For 11 crystals of three elements the table gives Young's modulus and elastic constant C11, each value calculated at the PBE level with the unnamed code.

| crystal | structure | Young's modulus (GPa) | C11 (GPa) |
|---|---|---|---|
| TiSi5C6 | P3m1 | 252.22 | 431 |
| ZrAs2S6 | P4_2/m | 17.32 | 23 |
| Ni2AuSn | Heusler | 73.94 | 156 |
| Mg5ZnSe6 | R3 | 45.32 | 71 |
| GaInP2 | R3m | 96.27 | 121 |
| MoTeO6 | P4mm | 253.24 | 321 |
| CdZnS2 | P3m1 | 60.22 | 87 |
| Zn2NiO3 | P-3m1 | 168.04 | 264 |
| Ga2In3N5 | R3m | 162.40 | 229 |
| ZrTeO | P2_13 | 100.70 | 145 |
| Cd2TeS | P3m1 | 37.07 | 60 |

Of all the crystals here, the elastic constant C11 is highest for TiSi5C6 (431 GPa) and lowest for ZrAs2S6 (23 GPa). There is a tendency here: where the elastic constant C11 is higher, the Young's modulus is usually higher too. The tendency does not hold for every pair. TiSi5C6 has the higher elastic constant C11 (431 GPa against 321 GPa for MoTeO6), yet its Young's modulus of 252.22 GPa is lower than that of MoTeO6, at 253.24 GPa. The mean elastic constant C11 is 57 GPa for the 3 crystals that contain sulfur and 217 GPa for all the rest.